**Calculated elastic constant C11 and Young's modulus across crystals of four elements**

For 13 crystals of four elements, the table reports elastic constant C11 and Young's modulus. All entries come from SevenNet-0 calculations run in SevenNet 0.13.0.

| crystal | C11 (GPa) | Young's modulus (GPa) |
|---|---|---|
| MnFeMo4B4 (P4/m) | 390.9 | 227.5 |
| HfTiCO (P4/mmm) | 354.8 | 251.7 |
| TiSnSO2 (P4/mmm) | 316.8 | 160.8 |
| Ti3Ta3Si2C4 (P3m1) | 305.1 | 223.5 |
| ScAl2GaN4 (P3m1) | 291.2 | 203.1 |
| Sr3HfSn2O9 (P4/mmm) | 284.9 | 212.7 |
| YGaIn2O6 (R3) | 249.7 | 143.7 |
| HfZn2PbO6 (R3) | 234.3 | 140.4 |
| Ba2TiRuO6 (P4/mmm) | 225.1 | 192.7 |
| Zr2NbMn8Al (P3m1) | 212.5 | 82.4 |
| Ti2CoRuSb2 (R3m) | 160.2 | 78.4 |
| La6InHgC2 (P4/mmm) | 97.3 | 53.8 |
| SiGeSnPb (P-4m2) | 68.0 | 37.0 |

Values of elastic constant C11 range from 68.0 GPa for SiGeSnPb up to 390.9 GPa for MnFeMo4B4. Across the table, elastic constant C11 mostly increases along with Young's modulus, so a higher Young's modulus tends to mean a higher elastic constant C11. Consider Sr3HfSn2O9 and TiSnSO2. Although the Young's modulus of Sr3HfSn2O9 is higher (212.7 GPa against 160.8 GPa), its elastic constant C11 is lower: 284.9 GPa against 316.8 GPa.